**Band gaps across crystals with the wurtzite structure**

Listed are 6 crystals with the wurtzite structure with their band gaps, as calculated with PBEsol+D3 in GPAW. The crystal structures were relaxed beforehand with PBE. The mean atomic mass is derived from the formula rather than computed.

| crystal | mean atomic mass (u) | band gap (eV) |
|---|---|---|
| SiC | 20.05 | 2.2 |
| MgO | 20.15 | 3.2 |
| LiI | 66.92 | 4.2 |
| CuI | 95.22 | 0.7 |
| AgI | 117.39 | 1.2 |
| AuI | 161.94 | 0.0 |

Where the band gap is larger, the mean atomic mass is mostly lower. One exception is LiI compared with SiC: its band gap is larger (4.2 eV against 2.2 eV), but its mean atomic mass is higher (66.92 u against 20.05 u). The band gap is largest for LiI, at 4.2 eV, and smallest for AuI, at 0.0 eV.